Calculated volume per atom, density of states near the Fermi level, degree of spin polarisation near the Fermi level and maximum atomic spin moment for crystals of space group P4/mmm

For 12 crystals of space group P4/mmm, PBEsol calculations in GPAW 26.7.0 yield the volume per atom, density of states near the Fermi level, degree of spin polarisation near the Fermi level and maximum atomic spin moment shown in the table.

| crystal | volume per atom (Å³) | DOS within 0.2 eV of the Fermi level (states/eV per atom) | degree of spin polarisation (%) | max. spin moment of an atom (μB) |
|---|---|---|---|---|
| YTiAl2O6 | 9.677 | 0.28 | 99.8 | 0.9 |
| Co7Cu | 10.612 | 1.11 | 73.0 | 1.7 |
| FeCo6Pt | 11.266 | 1.16 | 63.3 | 2.5 |
| SrNiO2 | 12.586 | 0.70 | 59.4 | 0.4 |
| Fe4Co3Pt | 11.696 | 0.71 | 54.1 | 2.8 |
| FeCo2Cu | 10.933 | 0.72 | 50.0 | 2.6 |
| Mn2ZnAl | 12.768 | 0.68 | 46.5 | 2.5 |
| Fe6CoGe | 11.291 | 0.81 | 29.7 | 2.4 |
| Co7Ru | 10.742 | 1.44 | 27.4 | 1.7 |
| Mn3Zn4W | 13.296 | 0.57 | 15.1 | 3.0 |
| Fe6PtGe | 11.937 | 0.82 | 8.2 | 2.3 |
| VAl2Ge | 14.717 | 0.61 | 4.5 | 1.1 |

In general, where the volume per atom is larger, the degree of spin polarisation near the Fermi level is lower. One exception is SrNiO2 compared with Co7Ru. Its volume per atom is larger (12.586 Å³ against 10.742 Å³), while its degree of spin polarisation near the Fermi level is higher (59.4 % against 27.4 %). The volume per atom ranges from 9.677 Å³ for YTiAl2O6 up to 14.717 Å³ for VAl2Ge. With a volume per atom of 10.612 Å³ for Co7Cu and 10.742 Å³ for Co7Ru, the two match closely, yet their degrees of spin polarisation near the Fermi level differ clearly: 73.0 % against 27.4 %. The 6 crystals that contain cobalt have a mean volume per atom of 11.090 Å³, the others 12.497 Å³.